This table gives band gap, ionisation energy and electron affinity for 7 films that contain tin. Calculations done in GPAW at the HSE06@PBE level. Note on geometry. Relaxed earlier with r2SCAN, a different method.

```
crystal,crystal structure,film,band gap (eV),ionisation energy (eV),electron affinity (eV)
Ge2SnO6(001),C2/c,5.3 Å,2.792,8.21,5.4
SnSeS(110),Imma,10.6 Å,1.363,6.38,5.0
PbSnS2(010),Amm2,8.1 Å,1.721,5.57,3.8
MgSnAs2(110),I-42d,6.5 Å,1.070,5.51,4.4
BeCdSn2P4(100),I-4,8.5 Å,1.424,5.14,3.7
SiSn(0001),P-6m2,"7.0 Å, H-capped",1.052,4.77,3.7
Si4GeSn(010),Imm2,"6.0 Å, H-capped",1.586,4.45,2.9
```

Largest value of electron affinity is for Ge2SnO6(001) (5.4 eV). Smallest is for Si4GeSn(010) (2.9 eV). Trend: larger electron affinity, higher ionisation energy. It holds for most rows, not all. Compare MgSnAs2(110) and PbSnS2(010). MgSnAs2(110) has the larger electron affinity, 4.4 eV against 3.8 eV. But its ionisation energy is lower, 5.51 eV against 5.57 eV.